Calculated values only: Young's modulus and bulk modulus of 10 crystals that contain oxygen, obtained with MACE 0.3.16 at the MACE-MPA-0 level.

\begin{tabular}{lrrr}
\hline
crystal & structure & Young's modulus (GPa) & bulk modulus (GPa) \\
\hline
Cd2SeSO8 & Pm & 61.1 & 53 \\
SiCO4 & P1 & 90.9 & 61 \\
ScNbO4 & C2/c & 129.9 & 142 \\
LiAlO2 & P4\_12\_12 & 134.8 & 91 \\
ZrTi5O6 & P-6 & 147.8 & 179 \\
LaTiSO6 & P312 & 151.8 & 150 \\
SiC3O8 & C2 & 183.3 & 79 \\
VGaO4 & Cmmm & 212.8 & 174 \\
ZrHf3O8 & Cmmm & 255.6 & 206 \\
NiO & R-3m & 293.1 & 199 \\
\hline
\end{tabular}

Sorting by Young's modulus puts the crystals roughly, but not strictly, in order of rising bulk modulus. SiC3O8 and ScNbO4 go against this: SiC3O8 has the higher Young's modulus (183.3 GPa against 129.9 GPa), yet its bulk modulus is lower, 79 GPa against 142 GPa. The bulk modulus ranges from 53 GPa for Cd2SeSO8 to 206 GPa for ZrHf3O8.